# Crystals that contain magnesium: calculated band gap, formation energy and mean nearest-neighbour distance

For 10 crystals that contain magnesium, the band gap, formation energy and mean nearest-neighbour distance were calculated with r2SCAN-L in VASP. The results are given in the following table.

```
crystal	band gap (eV)	formation energy (eV/atom)	mean nearest-neighbour distance (Å)
MgSc2O4 (R3m)	3.029	-3.3969	2.016
MgCu3O4 (Pm-3m)	0.000	-1.1885	2.104
Mg2ScCuS4 (I-42m)	2.065	-1.4301	2.380
MgS (P6_3mc)	3.959	-1.5991	2.435
MgHgS2 (I-42d)	1.502	-0.8742	2.472
Ca2MgS3 (Cc)	3.848	-1.8966	2.530
MgHgTe2 (I-42d)	1.098	-0.5537	2.804
MgScZn2 (Heusler)	0.000	-0.3118	2.828
Ca2MgTe3 (Cc)	3.090	-1.3684	2.875
MgScAg2 (Heusler)	0.000	-0.2228	2.912
```

A tendency is apparent: where the formation energy is higher, the band gap is usually smaller. One exception is MgS, compared with MgSc2O4. Although the formation energy of MgS is higher (-1.5991 eV/atom against -3.3969 eV/atom), its band gap (3.959 eV) is larger than that of MgSc2O4 (3.029 eV). A further exception concerns MgHgTe2 and MgCu3O4: MgHgTe2 has the higher formation energy (-0.5537 eV/atom against -1.1885 eV/atom), yet its band gap (1.098 eV) is larger than that of MgCu3O4 (0.000 eV).